For 13 crystals of space group P-3m1, I ran r2SCAN calculations in the unnamed code and collected the electron mean free path at 300 K and basal-plane product of resistivity and mean free path in the table below.

```
crystal   electron mean free path at 300 K (nm)  basal-plane product of resistivity and mean free path (×10⁻¹⁶ Ω m²)
HfTaC2                                        4                                                               13.550
Al3NiRu2                                     42                                                               13.733
TiAg                                          2                                                               20.689
Al2Ni                                        16                                                               10.330
Ru3Si2                                        2                                                                5.765
AuRhSn2                                       9                                                                8.383
Al3Pt2                                       31                                                               14.411
Y3Mg2Zn                                       3                                                               14.063
Al3Ni2Rh                                     12                                                                8.325
Ta2W                                          6                                                                6.206
Y3Mg2Al                                       5                                                               18.802
VWC2                                          3                                                                8.068
AlGa2Co2                                      5                                                                8.042
```

The basal-plane product of resistivity and mean free path ranges from 5.765 ×10⁻¹⁶ Ω m² for Ru3Si2 up to 20.689 ×10⁻¹⁶ Ω m² for TiAg. In this table the electron mean free path at 300 K and the basal-plane product of resistivity and mean free path show no clear relation.